**Crystals that contain yttrium: mean nearest-neighbour distance and density**

For each of 10 crystals that contain yttrium, mean nearest-neighbour distance and density are given. These were obtained with LDA, run in GPAW 26.7.0.

```
crystal             mean nearest-neighbour distance (Å)  density (g/cm³)
YPb3 (Cu3Au type)                                3.3547            11.05
Y2AgAu (Heusler)                                 3.0499             9.17
Lu3YPt4Sb4 (P-43m)                               2.7667            11.86
Y3TlC (Pm-3m)                                    2.6025             7.22
YCo2Ge2 (I4/mmm)                                 2.4312             7.86
YScO3 (P6_3/mmc)                                 2.0702             4.70
YTaO4 (P2/c)                                     1.9555             7.93
YNiO3 (P6_3/mmc)                                 1.9158             5.70
YTaSi2O8 (I-4)                                   1.7340             6.51
YTaSi2O8 (I-4m2)                                 1.7139             5.85
```

Where the mean nearest-neighbour distance is larger, the density is usually higher as well. Compare YScO3 (mean nearest-neighbour distance 2.0702 Å, density 4.70 g/cm³) with YTaSi2O8 (I-4) (mean nearest-neighbour distance 1.7340 Å, density 6.51 g/cm³). YScO3 has the larger mean nearest-neighbour distance, yet the lower density. YPb3 has the largest mean nearest-neighbour distance in the table, at 3.3547 Å. YTaSi2O8 (I-4m2) has the smallest, at 1.7139 Å.

Volumes from LDA are usually slightly smaller than measured ones. Densities are accordingly slightly too high.